# Iodine-doped crystals that contain selenium and their substitution energy and maximum gap near the Fermi level

This page gathers substitution energy and maximum gap near the Fermi level for 10 iodine-doped crystals that contain selenium. None of these numbers are measured. They come from PBEsol calculations run in VASP.

| crystal | crystal structure | defect | substitution energy (eV) | max. gap near the Fermi level (eV) |
|---|---|---|---|---|
| Pb3SeS2 | I4/mmm | I-doped, cell of 30 atoms | 0.44 | 0.251 |
| Cd5TeSeS3 | R3m | I-doped, cell of 40 atoms | 0.16 | 0.317 |
| MnSe | Immm | I-doped, +2% biaxial strain in the (11-20) plane, cell of 36 atoms | 0.82 | 0.376 |
| Mn2SeS | R-3m | I-doped, cell of 28 atoms | 0.83 | 0.439 |
| Bi2Sb2Te3Se3 | – | I-doped, sheet, cell of 20 atoms | -0.01 | 0.547 |
| PbPSe3 | P2_1/c | I-doped, cell of 40 atoms | 0.63 | 0.853 |
| Zn2SeS | P3m1 | I-doped, cell of 32 atoms | 1.97 | 1.401 |
| Al2Se3 | Cc | I-doped, cell of 30 atoms | 1.66 | 1.603 |
| LiGaSe2 | Pna2_1 | I-doped, cell of 32 atoms | 1.38 | 1.794 |
| Be3CdSe3S | R3m | I-doped, cell of 32 atoms | 2.79 | 2.466 |

The highest substitution energy in the table belongs to I-doped Be3CdSe3S (2.79 eV). The lowest substitution energy belongs to I-doped Bi2Sb2Te3Se3 (-0.01 eV). Crystals with a higher substitution energy tend to have a larger maximum gap near the Fermi level as well, though not in every case. An example that breaks the pattern: I-doped Pb3SeS2 (substitution energy 0.44 eV, maximum gap near the Fermi level 0.251 eV) and I-doped Bi2Sb2Te3Se3 (substitution energy -0.01 eV, maximum gap near the Fermi level 0.547 eV). Although the substitution energy of I-doped Pb3SeS2 is higher, its maximum gap near the Fermi level is smaller. I-doped Mn2SeS is also an exception when compared with I-doped PbPSe3. Its substitution energy is higher, 0.83 eV compared with 0.63 eV, while its maximum gap near the Fermi level is smaller, 0.439 eV compared with 0.853 eV.